This table lists the volume per atom, basal-plane lattice thermal conductivity at 300 K, estimated Vickers hardness and elastic constant C12 of 8 crystals of space group I-4m2, as calculated with PET-MAD-S 1.6 in UPET 0.3.1.

```
crystal	volume per atom (Å³)	basal-plane lattice thermal conductivity at 300 K (W/(m K))	estimated Vickers hardness (GPa)	C12 (GPa)
Ga2InAsP2	22.89	32.6	5.9	25
GaIn2P3	23.80	44.4	5.6	27
AlGa2As3	22.86	36.2	6.1	23
AlIn2N3	13.66	88.1	11.6	58
AlGa2N3	11.06	134.0	17.8	47
Al2GaAsP2	21.20	51.4	6.9	25
Al2GaSb2As	27.01	28.2	4.9	22
GaIn2SbAs2	28.48	11.0	4.1	24
```

As a rule, a higher elastic constant C12 goes with a higher basal-plane lattice thermal conductivity at 300 K in this table, though not in every case. One exception is Ga2InAsP2: its elastic constant C12 is higher than that of AlGa2As3 (25 GPa against 23 GPa), yet its basal-plane lattice thermal conductivity at 300 K is lower (32.6 W/(m K) against 36.2 W/(m K)).